Table of densities of states near the Fermi level for crystals that contain titanium

Calculations with LDA (VWN), performed in FLEUR, provide the densities of states near the Fermi level of the 13 crystals that contain titanium shown below. Before these calculations, all structures had been relaxed using r2SCAN. Unlike the other columns, the mean atomic mass is derived from the formula rather than from the calculations.

```
crystal              DOS within 0.2 eV of the Fermi level (states/eV per atom)  mean atomic mass (u)
HfTi2TaN4 (Pmm2)                                                          0.43                  63.9
TiSiGe (F222)                                                             0.38                  49.5
TiNb2WC4 (P3m1)                                                           0.56                  58.2
TiRuGe (P-62m)                                                            0.64                  73.9
ZrTiSi2Ge2 (C2)                                                           0.37                  56.8
TiNbSi2Ge2 (F222)                                                         0.29                  57.0
TiWGe (P-62m)                                                             0.89                 101.4
TiWSi2Ge2 (F222)                                                          0.39                  72.2
Ti4W5 (P-3m1)                                                             1.28                 123.4
TiTa2W (Heusler)                                                          1.47                 148.4
ZrTiSi2 (Cmmm)                                                            0.56                  48.8
Ti3Co3Si2Pb (P-62m)                                                       0.76                  64.9
HfTi3Si4 (Pmmm)                                                           0.58                  54.3
```

In most cases, a crystal with a higher mean atomic mass than another also has the higher density of states near the Fermi level of the two. Against this tendency, the density of states near the Fermi level of TiNbSi2Ge2 is lower than that of ZrTiSi2, 0.29 states/eV per atom as opposed to 0.56 states/eV per atom, even though TiNbSi2Ge2 has the higher mean atomic mass of the two (57.0 u as opposed to 48.8 u). At 1.47 states/eV per atom, TiTa2W has the highest density of states near the Fermi level in the table, and TiNbSi2Ge2, at 0.29 states/eV per atom, has the lowest. For the 5 crystals that contain tungsten, the mean density of states near the Fermi level comes to 0.92 states/eV per atom, whereas the other crystals average 0.50 states/eV per atom. Whether every one of these crystals can actually be made is not settled by such calculations. Some are known only on paper.